**Crystals of space group P-3m1: basal-plane product of resistivity and mean free path and c-axis Drude plasma energy**

This table covers 9 crystals of space group P-3m1. Its columns hold the basal-plane product of resistivity and mean free path and c-axis Drude plasma energy, which we obtain from PBE calculations in VASP 6.6.1.

```
crystal   basal-plane product of resistivity and mean free path (×10⁻¹⁶ Ω m²)  c-axis Drude plasma energy (eV)
W2Mo                                                                      7.7                            7.864
Al3Cu2                                                                   12.1                            5.858
Cu2Pt3                                                                    8.5                            5.606
Al3Ni2Ru                                                                 11.0                            5.020
Hf2CrN3                                                                  10.4                            4.964
Al3Rh2Ru                                                                 14.5                            4.714
NiAgSn2                                                                   9.4                            4.682
AlFe2Co3                                                                 12.1                            4.594
Al2CuRu3                                                                  7.1                            4.077
```

Of all entries, Al3Rh2Ru shows the largest basal-plane product of resistivity and mean free path (14.5 ×10⁻¹⁶ Ω m²), while Al2CuRu3 shows the smallest basal-plane product of resistivity and mean free path (7.1 ×10⁻¹⁶ Ω m²). We see no clear link between the c-axis Drude plasma energy and the basal-plane product of resistivity and mean free path here. The mean basal-plane product of resistivity and mean free path comes to 11.4 ×10⁻¹⁶ Ω m² for the 5 crystals that contain aluminium, against 9.0 ×10⁻¹⁶ Ω m² for the rest. With a c-axis Drude plasma energy of 4.714 eV for Al3Rh2Ru and 4.682 eV for NiAgSn2, the two are close. Their basal-plane product of resistivity and mean free path is not: 14.5 ×10⁻¹⁶ Ω m² and 9.4 ×10⁻¹⁶ Ω m².